I ran r2SCAN calculations in VASP for 8 crystals of space group P2_13, and the table below gives the band gaps that came out of them. The crystal structures themselves had been relaxed beforehand with PBEsol. Unlike the other columns, the mean atomic mass was not calculated but simply taken from the formula.

| crystal | mean atomic mass (u) | band gap (eV) |
|---|---|---|
| GaPt | 132.4 | 0.00 |
| NaBrO3 | 30.2 | 4.94 |
| CoSbS | 70.9 | 0.71 |
| AlPt | 111.0 | 0.00 |
| CoSi | 43.5 | 0.00 |
| NaIO3 | 39.6 | 4.20 |
| NaClO3 | 21.3 | 6.20 |
| NiSbS | 70.8 | 0.00 |

With each step down the group for the one element that changes, the band gap decreases, as the series NaClO3 6.20 eV, NaBrO3 4.94 eV, NaIO3 4.20 eV shows. The mean atomic mass and the band gap broadly run against each other here, so that a higher mean atomic mass usually comes with a smaller band gap.

An example that does not follow the pattern is CoSbS, whose mean atomic mass of 70.9 u exceeds the 43.5 u of CoSi, while the band gap of CoSbS (0.71 eV) is larger than that of CoSi (0.00 eV). The 3 crystals that contain oxygen have a mean band gap of 5.11 eV, while the others average 0.14 eV.